Oxygen interstitials in crystals that contain sulfur, calculated maximum gap near the Fermi level and defect formation energy

The table lists maximum gap near the Fermi level and defect formation energy for 9 oxygen interstitials in crystals that contain sulfur, calculated with PBE in Quantum ESPRESSO 7.5.

```
crystal     crystal structure                                                                   defect  max. gap near the Fermi level (eV)  defect formation energy (eV)
Na2SO4                   Fddd                                         O interstitial, cell of 29 atoms                               3.955                           2.2
Zn2SeS                   P3m1                                         O interstitial, cell of 37 atoms                               1.475                           0.1
ZrSO                   P4/nmm                                         O interstitial, cell of 25 atoms                               1.098                          -0.1
Mg2Cd2SeS3               Cmmm  O interstitial, −1% biaxial strain in the (010) plane, cell of 33 atoms                               0.824                          -0.8
MgCd5Se3S3               P3m1                                         O interstitial, cell of 37 atoms                               0.788                           0.0
CrAuS2                   R-3m                                         O interstitial, cell of 29 atoms                               0.653                           1.1
Cd5SeS4                   R3m                                         O interstitial, cell of 31 atoms                               0.525                           0.1
PbS                 rock salt                                         O interstitial, cell of 33 atoms                               0.382                          -0.2
Zr3PtS8                  R-3m                                         O interstitial, cell of 25 atoms                               0.214                           2.4
```

The defect formation energy does not follow the maximum gap near the Fermi level in any clear way here. The O interstitial in Na2SO4 has the largest maximum gap near the Fermi level (3.955 eV), the O interstitial in Zr3PtS8 the smallest maximum gap near the Fermi level (0.214 eV).